Calculations with GFN1-xTB in tblite 0.8.0 give the density and mean nearest-neighbour distance of the 8 crystals that contain phosphorus listed in the table below. One column stands apart: the mean atomic mass is fixed by the formula and is not a result of the calculations.

| crystal | structure | mean atomic mass (u) | density (g/cm³) | mean nearest-neighbour distance (Å) |
|---|---|---|---|---|
| Al6As4PN | Pm | 42.21 | 3.6 | 2.258 |
| In4SbAsP2 | Amm2 | 89.74 | 5.2 | 2.616 |
| In4As3P | Pm | 89.38 | 5.4 | 2.604 |
| Al4GaAs2P3 | Imm2 | 42.04 | 3.2 | 2.391 |
| Al2Ga3InP6 | P1 | 46.98 | 3.5 | 2.405 |
| AlGa3SbAsP2 | Aem2 | 61.85 | 4.3 | 2.444 |
| AlGaInBP4 | Pm | 43.28 | 3.6 | 2.247 |
| In7As3P3N | Imm2 | 81.10 | 5.3 | 2.525 |

- Of all the crystals in the table, In4SbAsP2 has the largest mean nearest-neighbour distance, 2.616 Å, and AlGaInBP4 the smallest, 2.247 Å.
- On the whole, the mean nearest-neighbour distance is larger where the mean atomic mass is higher. This is a tendency, not a strict law.
- The tendency does not hold for AlGaInBP4 and Al4GaAs2P3. Here the crystal with the higher mean atomic mass, AlGaInBP4 (43.28 u against 42.04 u), has the smaller mean nearest-neighbour distance: 2.247 Å against 2.391 Å.